Below are density and volume per atom of 13 crystals that contain aluminium. The values come from PBEsol+D4 calculations run in the unnamed code. Unlike the other columns, mean atomic mass is fixed by the formula.

```
crystal             density (g/cm³)  volume per atom (Å³)  mean atomic mass (u)
AlRu (CsCl type)                8.2                 12.99                 64.03
Al2Cu (I4/mmm)                  4.2                 15.35                 39.17
AlN (zinc blende)               3.3                 10.35                 20.49
Ti3Al (Fm-3m)                   4.4                 16.03                 42.65
AlNi (CsCl type)                6.2                 11.50                 42.84
Al3Ni2 (P-3m1)                  5.0                 13.25                 39.67
ScAl3 (Cu3Au type)              3.2                 16.54                 31.48
AlN (wurtzite)                  3.3                 10.33                 20.49
TiAl (CsCl type)                4.0                 15.51                 37.42
AlNi (Cmmm)                     6.2                 11.51                 42.84
Al3Cu2 (P-3m1)                  4.9                 14.18                 41.61
AlN (rock salt)                 4.2                  8.15                 20.49
Al2O3 (P-3m1)                   3.0                 11.35                 20.39
```

Density ranges from 3.0 g/cm³ for Al2O3 to 8.2 g/cm³ for AlRu. A higher density generally goes with a higher mean atomic mass, though not in every case.

The tendency does not hold for Al3Ni2 and Ti3Al. Despite a higher density (5.0 g/cm³ against 4.4 g/cm³), Al3Ni2 has a lower mean atomic mass, 39.67 u against 42.65 u. The volume per atom of Ti3Al is 16.03 Å³, compared with 13.25 Å³ for Al3Ni2. This is why Ti3Al ends up less dense although its atoms are heavier. Density is mean atomic mass over volume per atom. A further case runs against the trend. ScAl3 has a density of 3.2 g/cm³ and a mean atomic mass of 31.48 u, while AlN (rock salt) has 4.2 g/cm³ and 20.49 u, so AlN (rock salt) has the higher density of the two, yet its mean atomic mass is lower. Density is mean atomic mass divided by volume per atom. The atoms of ScAl3 are heavier than those of AlN (rock salt), but they also occupy more space, 16.54 Å³ against 8.15 Å³. The larger volume per atom makes ScAl3 the less dense of the two. Mean density: 5.8 g/cm³ for the 3 crystals that contain nickel, 4.3 g/cm³ for the rest.